The band gap, formation energy and effective electron mass of 10 crystals of space group C2 were calculated with PBE in VASP 6.6.1, and the results are collected in the following table. Unlike the other columns, the mean atomic mass is determined by the formula alone and was not calculated.

| crystal | band gap (eV) | formation energy (eV/atom) | mean atomic mass (u) | electron mass (mₑ) |
|---|---|---|---|---|
| MgSc6HfO12 | 3.892 | −3.298 | 33.23 | 0.783 |
| Zr2HfO6 | 4.587 | −3.240 | 50.77 | 0.635 |
| MgSc4HfIn2O12 | 2.697 | −2.807 | 40.21 | 0.512 |
| Hf2GeO6 | 4.343 | −2.753 | 58.40 | 0.628 |
| Li4SiCO6 | 3.715 | −2.040 | 13.65 | 0.677 |
| Mg2SiSnN4 | 2.082 | −0.724 | 31.43 | 0.251 |
| ZrSnSe2S2 | 1.025 | −0.699 | 72.00 | 0.678 |
| Al7InAs2P6 | 1.586 | −0.539 | 39.96 | 0.368 |
| Si3Ge3N8 | 2.738 | −0.487 | 29.59 | 0.344 |
| SiGe3Sn2N8 | 1.082 | −0.021 | 42.53 | 0.176 |

A larger effective electron mass is, for most entries, accompanied by a lower formation energy. The trend does not hold for ZrSnSe2S2 and MgSc4HfIn2O12. Although the effective electron mass of ZrSnSe2S2, 0.678 mₑ, is larger than that of MgSc4HfIn2O12, 0.512 mₑ, the formation energy of ZrSnSe2S2 (−0.699 eV/atom) is higher than that of MgSc4HfIn2O12 (−2.807 eV/atom). A further deviation concerns Al7InAs2P6. Its effective electron mass is larger than that of Mg2SiSnN4 (0.368 mₑ against 0.251 mₑ), but its formation energy is nevertheless higher, at −0.539 eV/atom compared with −0.724 eV/atom for Mg2SiSnN4. Although the effective electron mass of Li4SiCO6, 0.677 mₑ, is almost equal to that of ZrSnSe2S2, 0.678 mₑ, their formation energies differ clearly, at −2.040 eV/atom and −0.699 eV/atom.